# Distance to the site's neighbours and change in volume per atom in point defects in crystals that contain gallium

For 10 point defects in crystals that contain gallium I computed the distance to the site's neighbours and change in volume per atom using WC as implemented in SIESTA 5.4.2. The values are collected below.

```json
[
  {"crystal": "AlGa2PN2", "crystal structure": "Cm", "defect": "25% Hg", "mean distance to neighbours (Å)": 2.3082, "change in volume (%)": 3.8},
  {"crystal": "GaIn3P4", "crystal structure": "R3m", "defect": "6.25% Se", "mean distance to neighbours (Å)": 2.6626, "change in volume (%)": 1.7},
  {"crystal": "GaInCu2Se4", "crystal structure": "I-4", "defect": "Hg-doped, cell of 32 atoms", "mean distance to neighbours (Å)": 2.6426, "change in volume (%)": 1.0},
  {"crystal": "GaTlAsP", "crystal structure": "Pmm2", "defect": "25% Si", "mean distance to neighbours (Å)": 2.3916, "change in volume (%)": 0.5},
  {"crystal": "GaAu", "crystal structure": "Pnma", "defect": "12.5% Si", "mean distance to neighbours (Å)": 2.7100, "change in volume (%)": -0.9},
  {"crystal": "Ga2SbAs", "crystal structure": "P-4m2", "defect": "S-doped, cell of 32 atoms", "mean distance to neighbours (Å)": 2.5069, "change in volume (%)": -1.0},
  {"crystal": "GaInO3", "crystal structure": "P6_3/mmc", "defect": "16.7% Ge", "mean distance to neighbours (Å)": 1.9959, "change in volume (%)": -1.0},
  {"crystal": "AlGaIn2As4", "crystal structure": "R3m", "defect": "25% Ge", "mean distance to neighbours (Å)": 2.5027, "change in volume (%)": -1.1},
  {"crystal": "GaBi", "crystal structure": "zinc blende", "defect": "12.5% Se", "mean distance to neighbours (Å)": 2.6982, "change in volume (%)": -1.4},
  {"crystal": "Ga2PN", "crystal structure": "P3m1", "defect": "25% Si", "mean distance to neighbours (Å)": 1.7588, "change in volume (%)": -1.4}
]
```

Mean change in volume per atom: 1.1 % over the 4 crystals that contain phosphorus, -0.7 % over the rest. I see no clear relation between the change in volume per atom and the distance to the site's neighbours in this table.